# Computed elastic constant C12, volume per atom and elastic constant C13 for crystals that contain ruthenium

Here you'll find 19 crystals that contain ruthenium. For each, the elastic constant C12, volume per atom and elastic constant C13 were calculated with PET-MAD-S 1.6 in UPET 0.3.1.

| crystal | structure | C12 (GPa) | volume per atom (Å³) | C13 (GPa) |
|---|---|---|---|---|
| TaRuWC | P-6m2 | 142.7 | 13.23 | 203.1 |
| TaRuN | P4/nmm | 243.6 | 11.92 | 147.0 |
| TiAlAgRu | I-4m2 | 185.8 | 15.09 | 111.6 |
| Al3CuRu2 | P4/mmm | 124.0 | 13.15 | 106.8 |
| TiAlIrRu | P4mm | 138.2 | 14.07 | 99.7 |
| MgRuP2 | R3m | 106.5 | 20.40 | 53.9 |
| Ru11W | R32 | 177.3 | 13.70 | 142.5 |
| TaNbRu2 | P4/mmm | 125.5 | 15.91 | 150.8 |
| Ru4SiSn3 | R3 | 109.9 | 16.27 | 89.5 |
| TiGaAgRu | I-4m2 | 173.6 | 15.06 | 125.3 |
| Al2PtRu | P4/mmm | 115.7 | 13.69 | 133.7 |
| HfRuC | P-62m | 161.2 | 12.40 | 150.2 |
| RuWO4 | P-42_1m | 223.4 | 10.89 | 182.6 |
| LaCd2Ru2B | P4/mmm | 71.5 | 18.19 | 88.8 |
| ThRu3B2 | P6/mmm | 196.4 | 13.52 | 86.3 |
| LaPdRuSn2 | I-4m2 | 84.4 | 22.55 | 79.5 |
| LaRu3B2 | P6/mmm | 175.9 | 13.65 | 85.1 |
| TiNbRu2 | P4/mmm | 127.0 | 15.36 | 104.3 |
| TaRuN2 | P3m1 | 203.7 | 12.47 | 170.0 |

On the whole, a higher elastic constant C12 goes along with a smaller volume per atom in this table. Not every pair fits. The elastic constant C12 of TiAlAgRu is higher than that of Al3CuRu2 (185.8 GPa against 124.0 GPa), and still the volume per atom of TiAlAgRu is larger (15.09 Å³ against 13.15 Å³). Ru11W breaks the pattern too when set against TaRuWC. Its elastic constant C12 is higher (177.3 GPa compared with 142.7 GPa), but the volume per atom of Ru11W (13.70 Å³) is larger than that of TaRuWC (13.23 Å³). Among these, TaRuN has the highest elastic constant C12 (243.6 GPa) and LaCd2Ru2B has the lowest elastic constant C12 (71.5 GPa). The 3 crystals that contain lanthanum have a mean elastic constant C12 of 110.6 GPa, the others one of 159.7 GPa.